The table below lists the bulk modulus, maximum zone-centre phonon frequency without LO shift and elastic constant C13 of 15 crystals of space group I-4m2 that contain gallium, calculated with PET-OMAD-S in UPET 0.3.1.

| crystal | bulk modulus (GPa) | max. phonon at Γ, no LO shift (cm⁻¹) | C13 (GPa) |
|---|---|---|---|
| Ga2InSb3 | 45 | 206.2 | 35 |
| Ga5BiSb4 | 46 | 215.1 | 36 |
| BaMgGa3 | 42 | 220.9 | 29 |
| Ga2InSb2As | 49 | 225.8 | 39 |
| Ga3BiAs2 | 55 | 239.4 | 41 |
| Ga2InAs3 | 60 | 246.1 | 46 |
| Ga5SbAs2P2 | 65 | 340.7 | 48 |
| Ga3As2P | 68 | 341.0 | 51 |
| Al2GaSb2As | 54 | 341.1 | 41 |
| Ga2InP3 | 72 | 347.5 | 56 |
| AlGa2AsP2 | 75 | 427.0 | 56 |
| Ga2BSbAs2 | 74 | 556.8 | 52 |
| Ga3BiN2 | 87 | 636.1 | 59 |
| GaB2P3 | 127 | 720.6 | 83 |
| Sc2AlGa2N5 | 165 | 722.2 | 132 |

In most cases, a crystal with a higher bulk modulus also has a higher elastic constant C13, though this should be read as a tendency rather than a strict rule. Ga2BSbAs2 is one case that doesn't fit. Its bulk modulus of 74 GPa is higher than the 72 GPa of Ga2InP3. Its elastic constant C13 of 52 GPa is lower than the 56 GPa of Ga2InP3. Averaging over the 3 crystals that contain aluminium, we obtain an elastic constant C13 of 76 GPa, whereas the rest of the table gives 48 GPa. The elastic constant C13 is highest for Sc2AlGa2N5, where it reaches 132 GPa, and lowest for BaMgGa3, where it comes to 29 GPa.